**Table of band gaps for crystals that contain aluminium**

This entry gives band gaps for 13 crystals that contain aluminium. The values come from WC calculations in Quantum ESPRESSO 7.5. Structures were relaxed with LDA before these calculations. The mean atomic mass is not a calculated result. It follows from the formula.

| crystal | mean atomic mass (u) | band gap (eV) |
|---|---|---|
| AlNi2Bi (Pmn2_1) | 88.34 | 0.0 |
| AlIn3As4 (Cm) | 83.89 | 0.2 |
| Al2Ni4BiSb (Pm) | 77.43 | 0.0 |
| TaAl2Ni (I-4m2) | 73.40 | 0.0 |
| AlGa3SbAs3 (Pmm2) | 72.83 | 0.5 |
| AlGa3SbP3 (Pmm2) | 56.35 | 0.7 |
| AlGa3SbN3 (Pmm2) | 49.99 | 0.0 |
| La2ScAlO6 (P4/mmm) | 44.58 | 2.8 |
| Al2Co (Cmmm) | 37.63 | 0.0 |
| Al2GaInO6 (Cm) | 33.45 | 2.6 |
| AlGaO3 (R-3) | 28.94 | 4.3 |
| ScAl2GaO6 (R3) | 26.46 | 4.7 |
| ScAlO3 (R-3) | 23.99 | 4.6 |

The series AlGa3SbN3 0.0 eV, AlGa3SbP3 0.7 eV, AlGa3SbAs3 0.5 eV replaces one element by the next one down its group. The band gap goes up at some steps and down at others. Mean atomic mass and band gap tend to move in opposite directions. Where the mean atomic mass is higher, the band gap is mostly smaller. An example that breaks the trend is AlGa3SbAs3, whose mean atomic mass of 72.83 u is higher than the 37.63 u of Al2Co, but whose band gap of 0.5 eV is larger than the 0.0 eV of Al2Co. Split the table by whether the crystals contain oxygen. The 5 that do have a mean band gap of 3.8 eV. The others average 0.2 eV.